Crystals of space group I-4 compared by density, volume per atom and band gap

We calculated the density, volume per atom and band gap of 17 crystals of space group I-4 with LDA. The calculations used SIESTA. The table gives the results. The mean atomic mass is not a calculated result. It follows from the formula.

```
crystal	mean atomic mass (u)	density (g/cm³)	volume per atom (Å³)	band gap (eV)
GaInAg2Te4	114	6.2	30.6	0.203
ZnGaInSe4	81	5.6	24.1	1.080
NaLiGa2Te4	85	4.6	31.0	1.604
Cu2ZnSnS4	55	4.8	19.0	0.267
VAg4O4	61	7.3	13.9	0.000
Ca2WMoO8	41	5.6	12.1	3.388
LiCdPS4	40	3.1	21.7	2.571
Ga2CdTe4	109	5.9	30.6	1.042
LiZnPS4	33	2.8	19.8	2.391
NaAl2AgSe4	63	4.3	24.4	1.795
ZrHfTiGeO8	43	7.0	10.2	3.143
Al2CuAgS4	44	3.9	19.0	1.954
GaInCu2Se4	78	5.8	22.4	0.000
LiGeBS4	31	2.8	18.3	2.276
ZnAlCdAgS4	55	4.4	20.8	1.670
Zn2GeSnP4	56	4.5	20.7	1.031
Cd5Te4Se	115	5.9	32.2	0.634
```

A trend links the two properties. When the mean atomic mass is higher, the volume per atom is usually larger as well. Compare VAg4O4 with LiCdPS4. The mean atomic mass of VAg4O4 is higher, at 61 u against 40 u. But its volume per atom is smaller, at 13.9 Å³ against 21.7 Å³. The 4 crystals that contain tellurium have a mean volume per atom of 31.1 Å³. The others have a mean of 19.0 Å³.